The table lists the entropy at 298 K, longitudinal speed of sound, static permittivity and mean nearest-neighbour distance of 7 crystals of three elements, calculated with PBEsol in Quantum ESPRESSO 7.5.

```
crystal                     entropy at 298 K (J/(K·mol of atoms))  longitudinal speed of sound (km/s)  static relative permittivity  mean nearest-neighbour distance (Å)
SiSnC2 (P-4m2)                                              14.20                                 7.8                            12                                1.981
NbCu3S4 (P-43m)                                             29.26                                 4.4                             7                                2.315
K4HF3 (Pm-3m)                                               31.27                                 4.7                             6                                2.668
NaAgCl2 (P4/mmm)                                            41.69                                 3.8                            10                                2.747
CsCdCl3 (cubic perovskite)                                  47.39                                 3.7                            13                                2.820
Rb4BrCl3 (Pm-3m)                                            49.64                                 3.0                             6                                3.313
Rb4Br3Cl (Pm-3m)                                            52.88                                 2.7                             6                                3.388
```

The highest entropy at 298 K in the table belongs to Rb4Br3Cl (52.88 J/(K·mol of atoms)), the lowest to SiSnC2 (14.20 J/(K·mol of atoms)). Every crystal has the same rank in mean nearest-neighbour distance as in entropy at 298 K. The 4 crystals that contain chlorine have a mean entropy at 298 K of 47.90 J/(K·mol of atoms), the others a mean of 24.91 J/(K·mol of atoms).